Below are the band gap and effective hole mass of 8 crystals that contain strontium. None of these numbers are measured. They come from WC calculations done in FLEUR. For the structures themselves, a relaxation with r2SCAN was done first, and these calculations start from it. Unlike the other columns, the mean atomic mass does not depend on the calculations. It is given by the formula.

| crystal | band gap (eV) | hole mass (mₑ) | mean atomic mass (u) |
|---|---|---|---|
| Sr3AsBr3 (Pm-3m) | 1.47 | 0.36 | 82.5 |
| SrCaTe2 (P4/mmm) | 1.58 | 0.32 | 95.7 |
| Sr2AuP (Heusler) | 0.53 | 0.17 | 100.8 |
| SrCaS2 (P4/mmm) | 2.31 | 0.50 | 48.0 |
| Sr2AlSbO6 (Fm-3m) | 2.28 | 0.93 | 42.0 |
| SrAgSCl (P4/nmm) | 1.12 | 0.82 | 65.8 |
| SrZr2PbO6 (Amm2) | 3.48 | 1.46 | 57.3 |
| Sr2YSbO6 (Fm-3m) | 3.72 | 1.27 | 48.2 |

Of all the entries, Sr2YSbO6 comes out with the largest band gap (3.72 eV) and Sr2AuP with the smallest (0.53 eV). Crystals with a larger effective hole mass tend to have a larger band gap as well, though this is a tendency rather than a strict rule. SrAgSCl and SrCaTe2 are a case where the trend breaks. Although SrAgSCl has the larger effective hole mass, at 0.82 mₑ versus 0.32 mₑ, its band gap is smaller, at 1.12 eV versus 1.58 eV.

As is usual for WC, the band gaps here are likely smaller than what would be measured.